For 12 crystals of space group R3m, the table reports the formation energy and mean nearest-neighbour distance as calculated with MACE-MPA-0 in MACE 0.3.16.

| crystal | formation energy (eV/atom) | mean nearest-neighbour distance (Å) |
|---|---|---|
| Mg5Zn3O8 | -2.2596 | 2.136 |
| Al2Ga2As3P | -0.4338 | 2.442 |
| Sc2CdO4 | -2.8852 | 2.084 |
| TiWCN | -0.7695 | 2.114 |
| SiGe2Sn | 0.0802 | 2.494 |
| Y2ScInN4 | -1.2496 | 2.369 |
| ZrC | -0.3085 | 2.174 |
| Ag6SbPTe6 | -0.0341 | 2.754 |
| Hf4TeS7 | -1.4711 | 2.579 |
| LuAlO3 | -3.4489 | 1.939 |
| TiWSiC | -0.4369 | 2.235 |
| Ta2Co7Mo4 | -0.1273 | 2.486 |

At 0.0802 eV/atom, the formation energy of SiGe2Sn is the highest in the table. The lowest formation energy belongs to LuAlO3, with -3.4489 eV/atom. The table shows a tendency for the mean nearest-neighbour distance to be larger when the formation energy is higher. One exception involves ZrC and Hf4TeS7. The formation energy of ZrC (-0.3085 eV/atom) exceeds that of Hf4TeS7 (-1.4711 eV/atom), while its mean nearest-neighbour distance (2.174 Å) is smaller than that of Hf4TeS7 (2.579 Å).